### Calculated minimum direct gaps of crystals that contain gallium

Using VASP 6.6.1 with G0W0@PBE, we computed minimum direct gaps for 10 crystals that contain gallium. The values follow. All crystal structures had been relaxed with r2SCAN+D3(BJ) before these calculations. Unlike the other columns, the mean atomic mass follows from the formula alone.

```
crystal,minimum direct gap (eV),mean atomic mass (u)
GaIn3Te4 (P3m1),0.76,115.57
Ga2TeSe (R3m),1.12,86.50
Ga3InTe4 (P3m1),1.16,104.30
GaIn3Se3S (P3m1),1.27,85.39
GaInSe2 (P-6m2),1.38,85.62
Ga2In2Se3S (P3m1),1.43,79.76
GaSe (R3m),1.96,74.35
GaSe (P6_3/mmc),1.98,74.35
Ga3InS4 (P3m1),2.33,56.53
GaS (P-6m2),2.89,50.89
```

A higher mean atomic mass mostly goes with a smaller minimum direct gap. One case against the tendency is Ga3InTe4 versus Ga2TeSe: mean atomic mass 104.30 u against 86.50 u, but minimum direct gap 1.16 eV against 1.12 eV, so the minimum direct gap of Ga3InTe4 is larger. GaS shows the largest minimum direct gap here (2.89 eV), while GaIn3Te4 shows the smallest (0.76 eV).